# Mean nearest-neighbour distance and transverse speed of sound of crystals that contain oxygen

This table gives calculated values of the mean nearest-neighbour distance and transverse speed of sound for 9 crystals that contain oxygen, obtained with PBE+U in VASP.

| crystal | structure | mean nearest-neighbour distance (Å) | transverse speed of sound (km/s) |
|---|---|---|---|
| GeCO4 | F-43m | 1.4391 | 2.45 |
| WMoO6 | Amm2 | 1.7971 | 3.20 |
| WO3 | Cmcm | 1.8201 | 3.10 |
| Cu2O | Pn-3m | 1.8544 | 1.14 |
| CsLiCrO4 | F-43m | 1.9456 | 2.02 |
| HfSnO3 | cubic perovskite | 2.2401 | 3.20 |
| ZrSnO3 | cubic perovskite | 2.2592 | 3.53 |
| BaTiSO2 | P4/mmm | 2.3204 | 3.71 |
| Ce3ZrO8 | P4/mmm | 2.3268 | 3.31 |

The transverse speed of sound ranges from 1.14 km/s for Cu2O to 3.71 km/s for BaTiSO2. With some exceptions, the crystals with larger mean nearest-neighbour distances are also those with higher transverse speeds of sound. Compare CsLiCrO4 (mean nearest-neighbour distance 1.9456 Å, transverse speed of sound 2.02 km/s) with WMoO6 (mean nearest-neighbour distance 1.7971 Å, transverse speed of sound 3.20 km/s). The mean nearest-neighbour distance is larger for CsLiCrO4, but the transverse speed of sound is lower, contrary to the tendency. The tendency is also broken by Cu2O and GeCO4. Although the mean nearest-neighbour distance of Cu2O is larger, at 1.8544 Å against 1.4391 Å, its transverse speed of sound of 1.14 km/s is lower than the 2.45 km/s of GeCO4.